**Table of density and volume per atom for crystals that contain fluorine**

The table lists the density and volume per atom of 10 crystals that contain fluorine, calculated with PBE in VASP.

```
crystal         structure  density (g/cm³)  volume per atom (Å³)
Ta3F             P6_3/mmc            13.65                 17.09
HoHgF4             P4/mmm             9.08                 13.46
HfHF3              P4/mmm             8.58                  9.15
Zr2F             P4_2/nmc             5.93                 18.81
V3F                  R-3m             5.43                 13.13
SnF3                 P4mm             5.11                 14.27
Pd3F7                Cmmm             4.73                 15.88
TiBrF3   cubic perovskite             3.15                 19.51
Na4HF3              Pm-3m             2.36                 13.20
BF                  I-4m2             1.77                 13.98
```

The volume per atom and the density show no clear relation in this table. Density equals the mean atomic mass divided by the volume per atom. With mass in u and volume in Å³, multiplying by 1.6605 gives g/cm³.